### Table of Fermi velocity, Debye temperature and maximum zone-centre phonon frequency without LO shift for crystals of space group P4/mmm

This table collects Fermi velocity, Debye temperature and maximum zone-centre phonon frequency without LO shift for 8 crystals of space group P4/mmm, all obtained from PBE calculations in CP2K.

| crystal | mean Fermi velocity (×10⁵ m/s) | elastic Debye temperature (K) | max. phonon at Γ, no LO shift (cm⁻¹) |
|---|---|---|---|
| ZrTaC2 | 7.5 | 642.76 | 631.1 |
| HfNbC2 | 7.1 | 637.45 | 609.0 |
| TaMoC2 | 6.8 | 629.80 | 588.2 |
| Al2NiRu | 5.2 | 539.52 | 371.8 |
| TaVC2 | 5.2 | 694.19 | 667.2 |
| CoRuSi2 | 3.7 | 467.16 | 447.3 |
| Y2GaAg | 3.4 | 261.68 | 146.3 |
| HfRu2Ge | 2.9 | 320.16 | 226.6 |

The maximum zone-centre phonon frequency without LO shift and the Debye temperature tend to rise together. Where the maximum zone-centre phonon frequency without LO shift is higher, the Debye temperature is mostly higher. Compare CoRuSi2 and Al2NiRu. The maximum zone-centre phonon frequency without LO shift is 447.3 cm⁻¹ for CoRuSi2 and 371.8 cm⁻¹ for Al2NiRu, and the Debye temperature is 467.16 K for CoRuSi2 and 539.52 K for Al2NiRu. The crystal with the higher maximum zone-centre phonon frequency without LO shift thus has the lower Debye temperature, against the tendency.